**Fermi velocity, density of states near the Fermi level and minimum optical phonon frequency across crystals of space group P4/mmm**

LDA calculations in SIESTA 5.4.2 gave the Fermi velocity, density of states near the Fermi level and minimum optical phonon frequency listed here for 7 crystals of space group P4/mmm.

\begin{tabular}{lrrr}
\hline
crystal & mean Fermi velocity (×10⁵ m/s) & DOS within 0.2 eV of the Fermi level (states/eV per atom) & min. optical phonon at Γ (cm⁻¹) \\
\hline
CuPbS2 & 5.364 & 0.526 & -122.4 \\
ZnAl & 14.338 & 0.371 & 186.8 \\
Ta2CuW & 3.426 & 0.816 & 105.2 \\
InAu2Pd & 7.352 & 0.404 & 81.5 \\
TiNiSi2 & 4.245 & 0.465 & 61.5 \\
NiPd2Sn & 1.752 & 0.444 & 117.2 \\
Co2NiSn & 1.516 & 1.373 & 130.1 \\
\hline
\end{tabular}

ZnAl has the highest Fermi velocity in the table, 14.338 ×10⁵ m/s, and Co2NiSn the lowest Fermi velocity, 1.516 ×10⁵ m/s. On the whole, the Fermi velocity is lower where the density of states near the Fermi level is higher. Compare CuPbS2 and NiPd2Sn: the density of states near the Fermi level of CuPbS2 is higher (0.526 states/eV per atom against 0.444 states/eV per atom), but its Fermi velocity is higher (5.364 ×10⁵ m/s against 1.752 ×10⁵ m/s). Of the crystals, 3 contain nickel. Their mean Fermi velocity is 2.504 ×10⁵ m/s, against 7.620 ×10⁵ m/s for the others. In this table a negative frequency denotes an imaginary mode. Its presence means the structure is unstable as given.